**Films with (11-20) faces: work function and mean nearest-neighbour distance**

For 7 films with (11-20) faces, the table gives work function and mean nearest-neighbour distance. Everything in it was computed with PBEsol in VASP.

| crystal | crystal structure | film | work function (eV) | mean nearest-neighbour distance (Å) |
|---|---|---|---|---|
| La2BiSb(11-20) | R-3m | 9.2 Å | 3.48 | 3.15 |
| LiMg7(11-20) | P-6m2 | 7.9 Å | 3.54 | 3.08 |
| Zn2Cd5Ag3(11-20) | – | 8 Å, Zn at the surface | 4.25 | 2.73 |
| NiBi(11-20) | NiAs type | 4.1 Å | 3.89 | 2.55 |
| AlCu(11-20) | – | 8 Å, Cu at the surface | 4.52 | 2.54 |
| AlP(11-20) | NiAs type | 7.2 Å | 5.66 | 2.45 |
| B2CS(11-20) | R3m | 4.3 Å | 4.79 | 1.63 |

- At the top end for work function is AlP(11-20) with 5.66 eV. At the bottom is La2BiSb(11-20) with 3.48 eV.
- Going up in mean nearest-neighbour distance, the work function mostly goes down: a larger mean nearest-neighbour distance tends to come with a smaller work function.
- A case that breaks the pattern is Zn2Cd5Ag3(11-20). Its mean nearest-neighbour distance is larger than that of NiBi(11-20) (2.73 Å vs. 2.55 Å), and still its work function is larger, 4.25 eV against 3.89 eV for NiBi(11-20).